# Mean nearest-neighbour distance, density and formation energy for a set of crystals that contain aluminium

We calculate the mean nearest-neighbour distance, density and formation energy of 7 crystals that contain aluminium. We use BEEF-vdW and run the calculations in VASP. The table below shows the results. Mean atomic mass is a property of the formula. It is not an output of the calculations.

\begin{tabular}{lrrrr}
\hline
crystal & mean nearest-neighbour distance (Å) & density (g/cm³) & formation energy (eV/atom) & mean atomic mass (u) \\
\hline
AlGaIn2S4 (I-42m) & 2.4933 & 3.83 & -0.757 & 56.82 \\
Al7Ni5Pt2 (P2/m) & 2.5255 & 7.98 & -0.734 & 62.32 \\
Al7CoNi4Pt2 (Pm) & 2.5204 & 8.02 & -0.719 & 62.34 \\
Al7Co4NiPt2 (Pm) & 2.5050 & 8.14 & -0.689 & 62.39 \\
AlCu3 (Cu3Au type) & 2.6235 & 7.08 & -0.166 & 54.41 \\
Al2Cu (antifluorite) & 2.5108 & 4.00 & -0.136 & 39.17 \\
AlCuW (Imma) & 2.5552 & 11.07 & -0.073 & 91.46 \\
\hline
\end{tabular}

The density and the mean atomic mass tend to rise together. A higher density usually goes with a higher mean atomic mass. An exception is AlCu3 against AlGaIn2S4: AlCu3 has the higher density of the two (7.08 g/cm³ against 3.83 g/cm³), yet its mean atomic mass of 54.41 u is lower than that of AlGaIn2S4 (56.82 u). Compare the volumes per atom: 24.645 Å³ for AlGaIn2S4 and 12.768 Å³ for AlCu3. The extra room in AlGaIn2S4 more than offsets its heavier atoms. That is why AlGaIn2S4 is the less dense crystal.

These results say nothing about whether each crystal can be made. Some of the crystals exist only on paper.